The table below lists 8 crystals of space group C222 that contain oxygen with their minimum optical phonon frequency and lattice parameter b, all calculated with PBEsol in the unnamed code.

```
crystal	min. optical phonon at Γ (cm⁻¹)	b (Å)
TiGe2O6	-80	9.74
Ge2CO6	-175	8.52
SnC2O6	-270	8.84
Ge2SnO6	-115	9.80
Ti2SnO6	-36	10.24
Zr2HfTiO8	92	10.39
TiC2O6	-98	8.96
TiPb2O6	-68	10.41
```

For the minimum optical phonon frequency, the two extremes are Zr2HfTiO8, at 92 cm⁻¹, and SnC2O6, at −270 cm⁻¹. There is a general tendency for the lattice parameter b to be larger in crystals whose minimum optical phonon frequency is higher. Not every pair follows this. Although TiGe2O6 has a higher minimum optical phonon frequency than Ge2SnO6 (−80 cm⁻¹ against −115 cm⁻¹), its lattice parameter b is smaller (9.74 Å against 9.80 Å). When reading the phonon table, keep in mind that a negative frequency is the usual way of writing an imaginary one. An imaginary frequency indicates that the structure, in this form, is not stable.